### Calculated minimum direct gap, density and volume per atom for a set of crystals of space group R3m

The table lists the minimum direct gap, density and volume per atom of 17 crystals of space group R3m, calculated at the r2SCAN level with VASP. The mean atomic mass requires no calculation and is obtained from the chemical formula.

| crystal | minimum direct gap (eV) | density (g/cm³) | volume per atom (Å³) | mean atomic mass (u) |
|---|---|---|---|---|
| AlN | 4.910 | 3.27 | 10.40 | 20.5 |
| NaYBr2Cl2 | 4.328 | 3.40 | 27.85 | 57.1 |
| BaSrZr2O6 | 3.801 | 5.72 | 14.60 | 50.3 |
| MgAlInO4 | 3.516 | 4.90 | 11.14 | 32.9 |
| HfPbO3 | 3.489 | 10.13 | 14.22 | 86.7 |
| ZrTiPb2O6 | 3.158 | 7.97 | 13.53 | 64.9 |
| ScZnGaO4 | 2.886 | 5.10 | 11.35 | 34.9 |
| Si3Ge2C5 | 2.460 | 4.19 | 11.47 | 29.0 |
| Zn3Cd2SeS4 | 1.737 | 4.64 | 22.47 | 62.8 |
| Cs3RbLi2In2I12 | 1.460 | 4.43 | 42.17 | 112.5 |
| Sn2AsP | 1.432 | 4.31 | 33.08 | 85.8 |
| HgPb3Te4 | 0.849 | 6.34 | 43.63 | 166.6 |
| Cd2SnPb2S5 | 0.814 | 6.47 | 23.57 | 91.8 |
| Cd7Te5Se2 | 0.717 | 5.62 | 33.38 | 113.1 |
| ZnInAsTe | 0.614 | 5.55 | 28.60 | 95.7 |
| SnPbTeS | 0.411 | 6.86 | 29.38 | 121.4 |
| CuSbTeSe | 0.234 | 6.11 | 26.63 | 98.0 |

Of all entries, HgPb3Te4 shows the largest volume per atom, 43.63 Å³, whereas the volume per atom of AlN, 10.40 Å³, is the smallest. A larger volume per atom is, for the most part, accompanied by a higher mean atomic mass. A counterexample is given by NaYBr2Cl2 and HfPbO3. With a volume per atom of 27.85 Å³, NaYBr2Cl2 exceeds HfPbO3 (14.22 Å³) in this respect, but its mean atomic mass, 57.1 u, is lower than the 86.7 u found for HfPbO3. The 5 crystals that contain oxygen have a mean volume per atom of 12.97 Å³, compared with 27.72 Å³ for the remaining entries. Calculations of this sort leave open whether all the crystals can be produced, as some of them have not been realised beyond theory.